# Table of elastic constant C44 and mean nearest-neighbour distance for crystals that contain oxygen

Included here are 6 crystals that contain oxygen, each with its elastic constant C44 and mean nearest-neighbour distance. The calculations were carried out in SIESTA at the optB88-vdW level.

| crystal | C44 (GPa) | mean nearest-neighbour distance (Å) |
|---|---|---|
| Mg4SiSnO8 (F-43m) | 93.4 | 1.902 |
| Mg3ZnO4 (R-3m) | 87.0 | 2.128 |
| CaTaO3 (cubic perovskite) | 35.3 | 2.171 |
| CdO (zinc blende) | 30.2 | 2.219 |
| PbO (P4/nmm) | 14.5 | 2.379 |
| Sr3SnO (Pm-3m) | 41.2 | 2.785 |

At 2.785 Å, the mean nearest-neighbour distance of Sr3SnO is the largest in the table, whereas that of Mg4SiSnO8, at 1.902 Å, is the smallest. Sorting the table by elastic constant C44 shows that the mean nearest-neighbour distance is mostly smaller where the elastic constant C44 is higher, though not in every case. One counter-example is Sr3SnO, whose elastic constant C44 of 41.2 GPa is higher than the 30.2 GPa of CdO. Even so, its mean nearest-neighbour distance is larger, at 2.785 Å compared with 2.219 Å.